We worked through 11 crystals of four elements in VASP 6.6.1, computing the band gap and maximum atomic spin moment of each with HSE06, and the results went into the table below. The geometries came from an earlier relaxation with PBE.

```
crystal             band gap (eV)  max. spin moment of an atom (μB)
FeH2SeO5 (C2/c)              2.11                               3.7
Nb2CrWN4 (P-3m1)             0.00                               1.2
AlRuBi2O6 (R3)               0.00                               0.8
BaLiTiH6 (F-43m)             0.00                               0.8
Cs2TlFeF6 (Fm-3m)            3.52                               4.3
Mn6Cd2CN (P4/mmm)            0.00                               3.8
Rb2NaFeF6 (Fm-3m)            5.13                               4.3
Sr2MnCoO5 (P4/mmm)           0.00                               3.5
K4MnZnTe4 (I222)             2.69                               4.4
LaGdSO2 (P3m1)               4.24                               6.9
K2OsH5Br (I4mm)              1.73                               1.3
```

We saw band gap follow maximum atomic spin moment in the main, so that a larger maximum atomic spin moment usually went with a larger band gap. Mn6Cd2CN and K2OsH5Br were among the cases that broke the trend. With 3.8 μB, Mn6Cd2CN had a maximum atomic spin moment that was larger than the 1.3 μB of K2OsH5Br, and still its band gap of 0.00 eV was smaller than the 1.73 eV of K2OsH5Br.